**Films with (110) faces: surface energy and mean nearest-neighbour distance**

The table lists surface energy and mean nearest-neighbour distance for 20 films with (110) faces, calculated with EAM in LAMMPS 22 Jul 2025.

```
crystal        crystal structure    film  surface energy (J/m²)  mean nearest-neighbour distance (Å)
ZrAg(110)                 P4/nmm   9.7 Å                   1.30                                 2.89
Al(110)                      fcc  14.2 Å                   1.04                                 2.82
TiAu4(110)                  I4/m  13.7 Å                   1.16                                 2.80
Al7Cu(110)                  Pmmm   4.6 Å                   1.03                                 2.74
TaMo4(110)                  I4/m   9.9 Å                   2.44                                 2.72
TaW2Mo2(110)              I4/mmm   4.5 Å                   2.23                                 2.70
WMo6(110)                   C2/m  12.9 Å                   2.43                                 2.69
W3Mo2(110)                I4/mmm   4.4 Å                   2.40                                 2.69
W(110)                       bcc  13.5 Å                   2.31                                 2.69
WMo3(110)                   Cmme   7.8 Å                   2.65                                 2.67
PdPt3Mo2(110)               Pmm2   4.5 Å                   1.96                                 2.66
FeW3(110)                  Fm-3m   8.7 Å                   2.48                                 2.63
Pt(110)                      fcc   9.7 Å                   1.75                                 2.62
Fe4CoPt5(110)             P4/mmm   3.8 Å                   2.74                                 2.55
FeCu3(110)                P4/mmm   7.2 Å                   1.55                                 2.52
CoNiCu(110)                 Imm2  10.1 Å                   1.73                                 2.49
Co2Cu(110)                I4/mmm   3.6 Å                   1.95                                 2.48
CoNi2Cu(110)                Pmm2   4.0 Å                   1.75                                 2.48
Ni(110)                      fcc  11.0 Å                   1.72                                 2.47
Fe3Co(110)                 Fm-3m   6.0 Å                   1.61                                 2.44
```

No clear connection between mean nearest-neighbour distance and surface energy can be seen among these crystals. The mean surface energy is 2.42 J/m² for the 6 crystals that contain tungsten and 1.70 J/m² for all other entries. The surface energy ranges from 1.03 J/m² for Al7Cu(110) to 2.74 J/m² for Fe4CoPt5(110).